Results on elastic constant C11, elastic constant C12 and density for crystals that contain gallium

Calculations with PET-OMAD-S in UPET have now been completed for 15 crystals that contain gallium, and the table presents the resulting elastic constant C11, elastic constant C12 and density.

<table>
<tr><th>crystal</th><th>C11 (GPa)</th><th>C12 (GPa)</th><th>density (g/cm³)</th></tr>
<tr><td>GaMo6As (Pm-3)</td><td>455</td><td>127</td><td>10.11</td></tr>
<tr><td>SrGa2Ag3 (P6/mmm)</td><td>94</td><td>44</td><td>7.59</td></tr>
<tr><td>Ga2InBiSb2 (P3m1)</td><td>74</td><td>29</td><td>6.20</td></tr>
<tr><td>GaIn3As2N2 (P-4m2)</td><td>128</td><td>55</td><td>6.16</td></tr>
<tr><td>Y4AlGaN6 (P-3m1)</td><td>290</td><td>140</td><td>5.97</td></tr>
<tr><td>GaB2SbAs2 (P3m1)</td><td>166</td><td>52</td><td>5.60</td></tr>
<tr><td>Li4Ga2CdPd (R3m)</td><td>113</td><td>38</td><td>5.42</td></tr>
<tr><td>TiAlGa (I4_1md)</td><td>175</td><td>72</td><td>5.24</td></tr>
<tr><td>Ga4SbAs2P (I-42m)</td><td>99</td><td>44</td><td>5.19</td></tr>
<tr><td>Ga2InAsP2 (I-4m2)</td><td>123</td><td>28</td><td>4.77</td></tr>
<tr><td>VGaS2 (R-3m)</td><td>115</td><td>40</td><td>4.52</td></tr>
<tr><td>GaCuS2 (I-42d)</td><td>110</td><td>69</td><td>4.49</td></tr>
<tr><td>Sc2AlGa2N5 (I-4m2)</td><td>294</td><td>69</td><td>4.42</td></tr>
<tr><td>Al2GaN3 (I-4m2)</td><td>368</td><td>57</td><td>4.25</td></tr>
<tr><td>Al4Ga2P5N (P3m1)</td><td>136</td><td>68</td><td>3.07</td></tr>
</table>

No clear relation between elastic constant C11 and density is apparent in this table.